## Calculated transverse speed of sound and density: crystals of space group Im-3m

Calculated transverse speed of sound and density are given here for 9 crystals of space group Im-3m. The method is PET-OMAD-S, and the program is UPET 0.3.1.

<table>
<tr><th>crystal</th><th>transverse speed of sound (km/s)</th><th>density (g/cm³)</th></tr>
<tr><td>Cs4I3Br</td><td>1.30</td><td>4.690</td></tr>
<tr><td>YSc3Cu4</td><td>2.59</td><td>5.693</td></tr>
<tr><td>Sc4Ag3Rh</td><td>2.35</td><td>6.846</td></tr>
<tr><td>Ti4BeRu3</td><td>3.36</td><td>7.549</td></tr>
<tr><td>Al4CoRu3</td><td>3.77</td><td>7.666</td></tr>
<tr><td>Sr3CaPb12</td><td>1.27</td><td>9.697</td></tr>
<tr><td>Y4CuIr3</td><td>1.83</td><td>10.604</td></tr>
<tr><td>Cd7Pt3</td><td>1.23</td><td>11.062</td></tr>
<tr><td>VRh12Sb3</td><td>2.99</td><td>11.829</td></tr>
</table>

Of the crystals in the table, Al4CoRu3 has the highest transverse speed of sound, at 3.77 km/s. The lowest transverse speed of sound belongs to Cd7Pt3, at 1.23 km/s. The density does not follow the transverse speed of sound in any clear way here.